### A comparison of maximum shift of a host atom and defect formation energy across silver interstitials in crystals that contain silver

This table summarizes calculated values of maximum shift of a host atom and defect formation energy for 8 silver interstitials in crystals that contain silver. Each value comes from PBEsol, as implemented in VASP.

```
crystal     crystal structure                                                                      defect  max. shift of a host atom (Å)  defect formation energy (eV)
Ag                        hcp                                           Ag interstitial, cell of 37 atoms                            1.4                           3.8
AlAg                     R-3m                                           Ag interstitial, cell of 33 atoms                            0.6                           2.5
Ca3Ag3As2P              P-62m                                           Ag interstitial, cell of 28 atoms                            1.1                           3.3
Ag2S                     Cmcm    Ag interstitial, −1% biaxial strain in the (001) plane, cell of 25 atoms                            2.0                           0.9
AgBr                rock salt                                           Ag interstitial, cell of 33 atoms                            0.3                           1.7
LaAg2             cubic Laves                                           Ag interstitial, cell of 25 atoms                            1.0                           1.2
AgBiS2                   R-3m                                           Ag interstitial, cell of 29 atoms                            0.4                           1.9
InAg3                    Cmmm  Ag interstitial, +0.5% biaxial strain in the (110) plane, cell of 33 atoms                            1.2                           2.2
```

Within this table, the defect formation energy and the maximum shift of a host atom show no clear relation to each other. In terms of defect formation energy, the table spans from the Ag interstitial in Ag2S, at 0.9 eV, up to the Ag interstitial in Ag, at 3.8 eV.